Computed band gaps of selected crystals of space group P2_1 that contain oxygen

Below are the band gaps of 10 crystals of space group P2_1 that contain oxygen. They were calculated, not measured. The method was r2SCAN, and the program was VASP. The calculations used structures relaxed earlier with PBEsol. The mean atomic mass was taken from the formula. The calculations do not affect it.

```
crystal    mean atomic mass (u)  band gap (eV)
ScNbO4                    33.64           3.13
ZrHfO4                    55.62           4.61
SiGeN2O                   28.95           4.43
AlPO4                     20.33           6.13
YNbO4                     40.97           3.03
NaCaSiHO4                 19.52           5.28
HfVO4                     48.90           0.20
WMoO6                     46.97           1.59
AlNO4                     17.50           6.16
HfNbO4                    55.90           0.00
```

The band gap ranges from 0.00 eV for HfNbO4 to 6.16 eV for AlNO4. The band gap and the mean atomic mass tend to move in opposite directions. This holds for most entries. Compare ZrHfO4 with YNbO4. ZrHfO4 has the larger band gap of the two, 4.61 eV against 3.03 eV. Its mean atomic mass is still higher, 55.62 u against 40.97 u. This pair is an exception. Split the table into the 3 crystals that contain hafnium and the others. The mean band gap is 1.60 eV in the first group. It is 4.25 eV in the second.